# Values of density and mean nearest-neighbour distance for crystals that contain iron

In the following table, 19 crystals that contain iron are compared by their density and mean nearest-neighbour distance, as calculated with CHGNet 0.3.0 in the chgnet package. Values of the mean atomic mass come from the chemical formula alone and are not outputs of the calculations.

| crystal | density (g/cm³) | mean nearest-neighbour distance (Å) | mean atomic mass (u) |
|---|---|---|---|
| ZrFe2PbO6 (R3) | 6.66 | 2.0590 | 50.61 |
| Fe2CoPt2Ir3 (Pmm2) | 17.37 | 2.6038 | 142.18 |
| SrCaFe2O6 (P4/mmm) | 4.76 | 2.0987 | 33.54 |
| MnFe5Co2Ni2 (P4/mmm) | 8.36 | 2.4434 | 56.94 |
| La3Al2FeO9 (P-3m1) | 6.48 | 2.0646 | 44.70 |
| TlFe3Te3 (P6_3/m) | 7.48 | 2.6953 | 107.82 |
| InFeCo2 (Heusler) | 8.96 | 2.5898 | 72.13 |
| FeNi3 (R-3m) | 8.91 | 2.4776 | 57.98 |
| NdFeNi4 (P-6m2) | 8.42 | 2.5188 | 72.48 |
| MgFe2O4 (spinel) | 4.25 | 2.0140 | 28.57 |
| Zn13Fe (C2/m) | 7.34 | 2.5547 | 64.70 |
| Fe2Co3Ni2Pt (Pmmm) | 10.72 | 2.4857 | 75.12 |
| FeSe (NiAs type) | 7.00 | 2.5380 | 67.41 |
| YFe2 (cubic Laves) | 6.89 | 2.7238 | 66.87 |
| FeSi (NiAs type) | 6.11 | 2.3558 | 41.97 |
| CaFeClO2 (C2/m) | 3.21 | 2.1945 | 32.67 |
| FeNi4Ru3 (R-3m) | 10.15 | 2.5645 | 74.23 |
| Mn3Fe3GeSn (P-6m2) | 8.47 | 2.5237 | 65.46 |
| Fe3Sn (Cu3Au type) | 8.53 | 2.7013 | 71.56 |

Crystals with a larger mean nearest-neighbour distance generally have a higher mean atomic mass as well. The tendency does not hold for YFe2 and Fe2Co3Ni2Pt: YFe2 has the larger mean nearest-neighbour distance of the two, 2.7238 Å against 2.4857 Å, but its mean atomic mass, 66.87 u, is lower than that of Fe2Co3Ni2Pt, 75.12 u. In terms of mean nearest-neighbour distance, Fe2CoPt2Ir3 (2.6038 Å) and InFeCo2 (2.5898 Å) are almost indistinguishable. Their mean atomic mass, however, is 142.18 u and 72.13 u respectively.